**Calculated Young's modulus, maximum zone-centre phonon frequency without LO shift and density of crystals that contain arsenic**

The table below gives the Young's modulus, maximum zone-centre phonon frequency without LO shift and density of 10 crystals that contain arsenic, which I calculated with PET-OMAD-S in UPET.

```
crystal,Young's modulus (GPa),"max. phonon at Γ, no LO shift (cm⁻¹)",density (g/cm³)
TaNbAs2 (R-3m),103.98,236.13,9.9
Ga5Sb4As (R3m),69.34,243.12,5.5
Sc2Ta2GaAs (F222),201.15,295.28,9.4
In5As3P2 (R3m),70.04,318.95,5.3
Al2Ga3Sb4As (Cm),73.02,329.23,5.0
Al4Sb3As (I-42m),77.43,342.72,4.1
CuAgAs2S2 (Pmn2_1),47.87,376.14,5.1
Li6AsP (P4/mmm),41.23,449.82,2.1
Al2BSb2As (P3m1),88.02,580.81,4.6
LiAsF6 (R-3),35.87,665.35,3.3
```

On the whole, the maximum zone-centre phonon frequency without LO shift falls as the density rises, though not for every pair. Sc2Ta2GaAs and Ga5Sb4As go against this: Sc2Ta2GaAs has the higher density of the two (9.4 g/cm³ against 5.5 g/cm³), yet its maximum zone-centre phonon frequency without LO shift is higher (295.28 cm⁻¹ against 243.12 cm⁻¹). I find the largest value of maximum zone-centre phonon frequency without LO shift for LiAsF6, 665.35 cm⁻¹, and the smallest for TaNbAs2, 236.13 cm⁻¹. Taking only the 3 crystals that contain gallium, the mean maximum zone-centre phonon frequency without LO shift is 289.21 cm⁻¹, compared with 424.27 cm⁻¹ for all other entries.